# Calculated density and mean nearest-neighbour distance of crystals of space group I-42d

The table below lists the calculated density and mean nearest-neighbour distance of 6 crystals of space group I-42d, obtained with revPBE in SIESTA. Unlike the other columns, the mean atomic mass comes from the chemical formula, not from the calculations.

| crystal | density (g/cm³) | mean atomic mass (u) | mean nearest-neighbour distance (Å) |
|---|---|---|---|
| SiS2 | 2.106 | 30.7 | 2.1786 |
| SiO2 | 2.269 | 20.0 | 1.6447 |
| MgSiN2 | 3.023 | 20.1 | 1.8633 |
| ZnSiP2 | 3.226 | 38.9 | 2.3207 |
| CuInS2 | 4.396 | 60.6 | 2.4188 |
| ZnSnAs2 | 4.989 | 83.5 | 2.5883 |

Reading down the column, ZnSnAs2 has the highest density, 4.989 g/cm³, and SiS2 the lowest, 2.106 g/cm³. If the rows are compared pairwise, the one with the higher mean atomic mass usually also has the higher density. Against the tendency, SiS2 combines a higher mean atomic mass than SiO2 (30.7 u against 20.0 u) with a density that is lower (2.106 g/cm³ against 2.269 g/cm³). Although its atoms are heavier, SiS2 is the less dense of the two. The reason is that they take up more room: the volume per atom is 24.23 Å³ for SiS2 against 14.66 Å³ for SiO2, and density is the mean atomic mass divided by the volume per atom.